## Mean nearest-neighbour distance and surface energy across films that contain strontium

Below are 18 films that contain strontium with their mean nearest-neighbour distance and surface energy, calculated with PET-MAD-S 1.6+D3(BJ) using UPET 0.3.1.

| crystal | crystal structure | film | mean nearest-neighbour distance (Å) | surface energy (J/m²) |
|---|---|---|---|---|
| SrB6(110) | Pm-3m | 8.9 Å | 1.853 | 3.490 |
| SrHfO3(100) | Pnma | 5.8 Å | 2.075 | 1.518 |
| Sr2ZrTiO6(100) | I4/m | 5.6 Å | 2.014 | 1.319 |
| SrBi2O6(11-20) | P-31m | 11.2 Å | 2.114 | 1.229 |
| SrO(110) | rock salt | 3.6 Å | 2.304 | 1.205 |
| BaSrSi4(110) | C222_1 | 20.0 Å | 2.663 | 0.971 |
| Sr2TiO4(001) | I4/mmm | 6.3 Å | 2.152 | 0.944 |
| Sr2CaF6(11-20) | P-3m1 | 5.9 Å | 2.359 | 0.787 |
| SrIn2P2(11-20) | P6_3/mmc | 4.1 Å | 2.578 | 0.774 |
| Sr2SO(11-20) | R-3m | 4.0 Å | 2.449 | 0.758 |
| SrMg2Bi2(11-20) | P-3m1 | 4.8 Å | 2.944 | 0.650 |
| SrPbF4(11-20) | R-3m | 6.3 Å | 2.443 | 0.614 |
| SrCa2F6(110) | Immm | 13.0 Å | 2.362 | 0.556 |
| SrCaF4(101) | P4/mmm | 6.5 Å | 2.371 | 0.552 |
| SrF2(111) | fluorite | 16.9 Å | 2.487 | 0.551 |
| BaSrBi(100) | Imm2 | 10.3 Å | 3.460 | 0.485 |
| BaSrCl2F2(110) | Imma | 4.3 Å | 2.589 | 0.453 |
| SrCaSbI(110) | P4/mmm | 16.5 Å | 3.165 | 0.381 |

Of all entries, SrB6(110) has the highest surface energy (3.490 J/m²) and SrCaSbI(110) the lowest surface energy (0.381 J/m²). Crystals with a larger mean nearest-neighbour distance tend to have a lower surface energy. The tendency does not hold for BaSrSi4(110) and SrCa2F6(110). With 2.663 Å, BaSrSi4(110) has a larger mean nearest-neighbour distance than SrCa2F6(110) (2.362 Å), while its surface energy, 0.971 J/m², is higher than that of SrCa2F6(110) (0.556 J/m²).